Calculated band gap, mean nearest-neighbour distance and maximum zone-centre phonon frequency without LO shift for 7 crystals of space group Pm follow. Method: PBEsol, program: unnamed code.

```
crystal      band gap (eV)  mean nearest-neighbour distance (Å)  max. phonon at Γ, no LO shift (cm⁻¹)
Zr2TiPdSi4             0.0                               2.5248                                418.09
Al2Ga4Sb3P3            0.0                               2.4303                                401.06
Si7PbC8                0.9                               1.8970                                927.61
Si7SnC8                1.4                               1.8938                                909.03
HfSi7C8                1.7                               1.8945                                880.11
Si7GeC8                1.9                               1.8875                                894.24
BaCaHf2O6              3.5                               2.1447                                807.42
```

The table shows maximum zone-centre phonon frequency without LO shift falling as mean nearest-neighbour distance rises. Crystals with a larger mean nearest-neighbour distance mostly have a lower maximum zone-centre phonon frequency without LO shift. Si7PbC8 and Si7GeC8 go against this tendency. Si7PbC8 has the larger mean nearest-neighbour distance (1.8970 Å against 1.8875 Å), yet its maximum zone-centre phonon frequency without LO shift is higher: 927.61 cm⁻¹ against 894.24 cm⁻¹. At the top of the maximum zone-centre phonon frequency without LO shift range is Si7PbC8 with 927.61 cm⁻¹. At the bottom is Al2Ga4Sb3P3 with 401.06 cm⁻¹.

Calculated with PBEsol, band gaps usually come out smaller than in experiment.